# Table of density, formation energy and volume per atom, crystals of space group Amm2

For 12 crystals of space group Amm2, the density, formation energy and volume per atom were calculated with HSE06 in the unnamed plane-wave code. The values are given below. The column of mean atomic mass was obtained from the formula alone.

| crystal | density (g/cm³) | mean atomic mass (u) | formation energy (eV/atom) | volume per atom (Å³) |
|---|---|---|---|---|
| Y3BiSe2O4 | 6.543 | 69.8 | -2.6775 | 17.7 |
| YBi3Se2O4 | 8.577 | 93.8 | -1.4939 | 18.2 |
| Hf3Ta5N8 | 14.847 | 97.0 | -1.3599 | 10.9 |
| Ta5V3N8 | 12.433 | 73.1 | -1.2027 | 9.8 |
| Zr5HfAl2N2 | 6.908 | 71.7 | -1.0781 | 17.2 |
| ZrHfTiAlN | 7.491 | 71.7 | -1.0376 | 15.9 |
| ZrTiW2N2 | 11.429 | 89.1 | -0.6525 | 12.9 |
| Al3NiCuRh | 6.443 | 51.0 | -0.5977 | 13.1 |
| Hf2Co4Si3Ge | 9.402 | 75.0 | -0.5288 | 13.2 |
| V3Rh5 | 10.507 | 83.4 | -0.4591 | 13.2 |
| TiTaAl4 | 5.905 | 56.1 | -0.3945 | 15.8 |
| BaSrCu2Ge6 | 6.314 | 78.8 | -0.3332 | 20.7 |

A larger volume per atom tends to go with a lower density, though not in every case. Against the tendency, the density of YBi3Se2O4 is higher than that of Al3NiCuRh (8.577 g/cm³ against 6.443 g/cm³), although YBi3Se2O4 has the larger volume per atom (18.2 Å³ against 13.1 Å³). The mean atomic mass of YBi3Se2O4 is 93.8 u, that of Al3NiCuRh is 51.0 u. Since density is this mass divided by the volume per atom, the heavier atoms of YBi3Se2O4 make it the denser crystal, although its volume per atom is larger. Similar volume per atom, different density: Al3NiCuRh has 13.1 Å³ and 6.443 g/cm³, V3Rh5 has 13.2 Å³ and 10.507 g/cm³. Split by whether they contain tantalum, the crystals give mean volumes per atom of 12.2 Å³ (3 crystals) and 15.8 Å³ (the rest).